Calculated effective hole mass and minimum direct gap for crystals of three elements

Listed here are 7 crystals of three elements with their effective hole mass and minimum direct gap. These are calculated values, obtained with revTPSS in VASP 6.6.1, not measurements. All structures were first relaxed with r2SCAN+D3(BJ). Only then were the listed properties calculated, with a different method. The mean atomic mass needs no calculation of this kind, since it is fixed by the formula of each crystal.

| crystal | structure | mean atomic mass (u) | hole mass (mₑ) | minimum direct gap (eV) |
|---|---|---|---|---|
| AlB5N6 | P-62m | 13.8 | 0.912 | 4.00 |
| GaB5N6 | P-62m | 17.3 | 0.907 | 4.01 |
| MgSn3O4 | P4mm | 55.6 | 0.843 | 1.70 |
| W4Se5S3 | P3m1 | 102.2 | 0.833 | 0.98 |
| MgSn3O4 | Pmm2 | 55.6 | 0.591 | 1.89 |
| Zr2Se3S | Cm | 75.2 | 0.363 | 0.50 |
| Ga2TeSe | P6_3mc | 86.5 | 0.272 | 0.68 |

The effective hole mass and the minimum direct gap tend to go together here. Where the effective hole mass is larger, the minimum direct gap is mostly larger as well. AlB5N6 and GaB5N6 show an exception. The effective hole mass is larger for AlB5N6 (0.912 mₑ, against 0.907 mₑ for GaB5N6), yet the minimum direct gap of AlB5N6 is smaller: 4.00 eV against 4.01 eV. For the 3 crystals that contain selenium, the mean effective hole mass comes to 0.489 mₑ. The remaining crystals give a mean of 0.813 mₑ. The largest effective hole mass in the table belongs to AlB5N6 (0.912 mₑ). The smallest effective hole mass belongs to Ga2TeSe (0.272 mₑ).